Computed maximum zone-centre phonon frequency without LO shift and volume per atom of crystals of three elements

Using LDA within VASP, we calculated the maximum zone-centre phonon frequency without LO shift and volume per atom of 8 crystals of three elements. The results are collected in the table.

```
crystal  structure  max. phonon at Γ, no LO shift (cm⁻¹)  volume per atom (Å³)
Mg2AsI        P3m1                                   349                 30.07
Cd2TeS        P3m1                                   270                 28.38
HfSeS        P-3m1                                   321                 21.96
Al2AsP      Pmn2_1                                   431                 21.28
NaLi2Sb    Heusler                                   311                 18.48
RbScO2        R-3m                                   529                 13.93
Li2GaRh      F-43m                                   451                 12.52
SrAs2O6      P-31m                                   743                 12.22
```

- Of all entries, SrAs2O6 shows the highest maximum zone-centre phonon frequency without LO shift, 743 cm⁻¹, whereas the maximum zone-centre phonon frequency without LO shift of Cd2TeS, 270 cm⁻¹, is the lowest.
- The volume per atom generally runs counter to the maximum zone-centre phonon frequency without LO shift, being smaller in crystals whose maximum zone-centre phonon frequency without LO shift is higher.
- A counterexample is given by Mg2AsI and NaLi2Sb. With a maximum zone-centre phonon frequency without LO shift of 349 cm⁻¹, Mg2AsI exceeds NaLi2Sb (311 cm⁻¹) in this respect, but its volume per atom, 30.07 Å³, is larger than the 18.48 Å³ found for NaLi2Sb.
- The mean maximum zone-centre phonon frequency without LO shift is 508 cm⁻¹ for the 3 crystals that contain arsenic and 376 cm⁻¹ for all others.